## Films that contain indium compared by mean nearest-neighbour distance, minimum direct gap, electron affinity and ionisation energy

The following table brings together 8 films that contain indium, with mean nearest-neighbour distance, minimum direct gap, electron affinity and ionisation energy for each, as calculated with PBE in the unnamed program.

```
crystal              crystal structure                    film  mean nearest-neighbour distance (Å)  minimum direct gap (eV)  electron affinity (eV)  ionisation energy (eV)
In4SbAs3(11-20)                   P3m1                   4.4 Å                                 2.65                      1.7                   3.521                    5.20
In2MoO6(001)                  P4_2/mnm                  19.3 Å                                 1.98                      1.1                   3.595                    4.67
AlInP2(11-20)                      R3m                   4.0 Å                                 2.37                      2.1                   3.665                    5.76
AlGaInAs3(010)                    Imm2                   8.3 Å                                 2.50                      1.1                   3.927                    5.00
Al5Ga5In5As9P6(010)                  –  10 Å, P at the surface                                 2.46                      1.0                   4.275                    5.11
In2SbP(11-20)                     P3m1                  17.8 Å                                 2.64                      0.3                   4.307                    4.53
In4P3N(11-20)                      R3m                   6.1 Å                                 2.40                      0.7                   4.453                    5.05
GaInN2(11-20)                      R3m                   5.1 Å                                 1.95                      0.6                   4.551                    5.11
```

The largest electron affinity in the table belongs to GaInN2(11-20), at 4.551 eV, while In4SbAs3(11-20) sits at the other end with 3.521 eV. The electron affinity and the minimum direct gap tend to pull in opposite directions: where the electron affinity is larger, the minimum direct gap is usually smaller. The comparison between AlInP2(11-20) and In4SbAs3(11-20) breaks the pattern. The electron affinity is 3.665 eV for AlInP2(11-20) and 3.521 eV for In4SbAs3(11-20), but the minimum direct gap of AlInP2(11-20), 2.1 eV, is larger than the 1.7 eV found for In4SbAs3(11-20).